# Computed volume per atom and density in crystals of space group P2_1/c that contain oxygen

Below are 9 crystals of space group P2_1/c that contain oxygen. Their volume per atom and density come from PET-OMAD-S calculations run in UPET. Unlike the other columns, the mean atomic mass comes from the formula, not from the calculations.

```
crystal	volume per atom (Å³)	density (g/cm³)	mean atomic mass (u)
CO2	7.45	3.3	14.67
TiSiO4	9.03	4.3	23.32
Zn3P2O8	12.35	4.0	29.70
Y2Si2O7	12.82	4.1	31.45
GeO2	14.20	4.1	34.88
SnSiO4	9.82	5.9	35.13
VRuO4	9.05	6.6	36.00
GeTe2O6	14.49	5.4	47.09
WO3	13.68	7.0	57.96
```

Sorting by mean atomic mass roughly sorts by volume per atom as well, in the same direction. Compare VRuO4 and Y2Si2O7: the mean atomic mass is 36.00 u for VRuO4 and 31.45 u for Y2Si2O7, while the volume per atom is 9.05 Å³ and 12.82 Å³. So here the higher mean atomic mass goes with the smaller volume per atom. Of the crystals in the table, GeTe2O6 has the largest volume per atom, 14.49 Å³, and CO2 the smallest, 7.45 Å³. The mean atomic mass is almost equal for GeO2 (34.88 u) and SnSiO4 (35.13 u), but the volume per atom is 14.20 Å³ for the first and 9.82 Å³ for the second.